### Results for crystals of space group P2_1/c that contain bismuth: lattice parameter b, mean nearest-neighbour distance, band gap and formation energy

PBEsol calculations in GPAW give the lattice parameter b, mean nearest-neighbour distance, band gap and formation energy shown below for 7 crystals of space group P2_1/c that contain bismuth.

```
crystal    b (Å)  mean nearest-neighbour distance (Å)  band gap (eV)  formation energy (eV/atom)
Sr2TaBiO6  5.680                                2.137           0.00                       -2.49
Cu2BiS3    6.583                                2.263           0.00                       -0.23
IrBi2      6.805                                2.709           0.00                       -0.03
RhBi2      6.819                                2.699           0.00                       -0.22
BiPO4      6.969                                1.694           3.81                       -1.97
BiAsO4     7.178                                1.820           3.25                       -1.33
BiSbO4     8.576                                1.987           1.52                       -1.33
```

IrBi2 shows the largest mean nearest-neighbour distance here (2.709 Å), while BiPO4 shows the smallest (1.694 Å). Broadly, a crystal with a larger band gap has a smaller mean nearest-neighbour distance. In the series BiPO4 1.694 Å, BiAsO4 1.820 Å, BiSbO4 1.987 Å, the mean nearest-neighbour distance increases with each step down the group.